# Crystals of four elements: elastic constant C11 and band gap

The table lists elastic constant C11 and band gap for 13 crystals of four elements, calculated with PBEsol+D3(BJ) in SIESTA.

```
crystal	C11 (GPa)	band gap (eV)
Mg4CdSe3S2 (I-4m2)	80.29	2.2
Li2CdSnS4 (I-42m)	62.71	1.9
ZnAlAsSe (R3m)	120.32	1.7
Zn4CdSe3S2 (I-4m2)	112.60	1.4
MgCd3Se2S2 (R3m)	85.02	1.0
Mg2HgTe2Se (I-4m2)	66.67	1.0
Mg4CdTeS4 (R3m)	78.06	0.7
Ba2AgSbO6 (I4/m)	211.50	0.7
AlHgAsSe (R3m)	98.66	0.5
Zn2HgTe2Se (I-4m2)	80.24	0.4
Cu2HgSnSe4 (I-4)	76.00	0.0
AlGaPN (R3m)	191.74	0.0
MgHg3Se2S2 (R3m)	78.98	0.0
```

A plot of elastic constant C11 against band gap for these crystals would show scatter rather than a trend. The elastic constant C11 is highest for Ba2AgSbO6 (211.50 GPa) and lowest for Li2CdSnS4 (62.71 GPa).

Whether each of these crystals can actually be made is not settled by such calculations, and some are purely hypothetical.